# Table of volume per atom and band gap for crystals that contain calcium

For 10 crystals that contain calcium, the volume per atom and band gap were calculated with PBEsol using VASP 6.6.1, and the results are collected in the table below. The calculations do not produce the mean atomic mass, which is determined by the formula of each crystal.

| crystal | structure | volume per atom (Å³) | band gap (eV) | mean atomic mass (u) |
|---|---|---|---|---|
| CaGa4 | Fmmm | 19.608 | 0.000 | 64 |
| CaCrSe4 | I4_1/amd | 27.158 | 0.000 | 68 |
| SrCaFe2O4 | P4/mmm | 12.081 | 0.000 | 38 |
| SrCaCu4Si4 | Cmmm | 16.346 | 0.000 | 49 |
| CaO3 | Pmm2 | 10.682 | 0.000 | 22 |
| Ca3Mn2O7 | Cmcm | 10.957 | 0.385 | 29 |
| CaTa2Bi2O9 | I4/mmm | 13.195 | 2.084 | 69 |
| SrCa3Br2N2 | Pm | 20.908 | 2.108 | 49 |
| CaZnO2 | Pmmn | 11.584 | 2.401 | 34 |
| CaMg5Se6 | Cm | 27.420 | 2.549 | 53 |

Of the crystals listed, CaMg5Se6 has the largest volume per atom (27.420 Å³) and CaO3 the smallest (10.682 Å³). As a rule, though not in every case, the mean atomic mass is higher where the volume per atom is larger. SrCa3Br2N2 and CaTa2Bi2O9 go against this tendency. SrCa3Br2N2 has the larger volume per atom (20.908 Å³ against 13.195 Å³), yet its mean atomic mass is lower (49 u against 69 u). The 5 crystals that contain oxygen have a mean volume per atom of 11.700 Å³, compared with 22.288 Å³ for the rest.